Calculations with r2SCAN in the unnamed code give the distance to the site's neighbours and change in volume per atom of 15 point defects in crystals that contain silicon. The table collects the results.

| crystal | crystal structure | defect | mean distance to neighbours (Å) | change in volume (%) |
|---|---|---|---|---|
| ZrTiPt2Si4 | Pm | 12.5% Au | 2.738 | 1.03 |
| NbPt2Si3 | Pmc2_1 | Ta-doped, cell of 24 atoms | 2.727 | −0.11 |
| CoPtSi2 | Pmc2_1 | 25% In | 2.656 | 8.70 |
| Ni7PdSi4Ge4 | Pm | 25% In | 2.637 | 3.03 |
| SiGeSn2 | P3m1 | Ga-doped, cell of 32 atoms | 2.561 | 0.08 |
| BaSi2 | P4_332 | Al-doped, cell of 48 atoms | 2.512 | 0.56 |
| CoSi2 | fluorite | Bi-doped, cell of 24 atoms | 2.451 | 4.82 |
| ZnSiAs2 | R3m | 14.3% Ga | 2.434 | 0.46 |
| CdAg2SiS4 | Pmn2_1 | Cu-doped, cell of 32 atoms | 2.322 | −2.63 |
| Si3Ge3Sn2C2 | R3m | In-doped, cell of 30 atoms | 2.310 | −0.28 |
| SiGe3O8 | C2 | 16.7% Bi | 2.107 | 8.71 |
| Hf3SiO8 | Immm | Sb-doped, cell of 48 atoms | 2.091 | 2.88 |
| In2Si2O7 | C2/m | Ti-doped, cell of 44 atoms | 2.081 | −1.08 |
| SiC | R3m | 3.57% Sb | 2.052 | 1.61 |
| WMoSi2C4 | P3m1 | Ga-doped, cell of 32 atoms | 2.016 | 1.04 |

The change in volume per atom reaches its maximum for SiGe3O8 with 16.7% Bi and its minimum for Cu-doped CdAg2SiS4. The two values are 8.71 % and −2.63 %. For these crystals, the change in volume per atom and the distance to the site's neighbours appear to be unrelated. In change in volume per atom, CoPtSi2 with 25% In and SiGe3O8 with 16.7% Bi are nearly alike, at 8.70 % and 8.71 %. In distance to the site's neighbours they differ clearly, at 2.656 Å and 2.107 Å.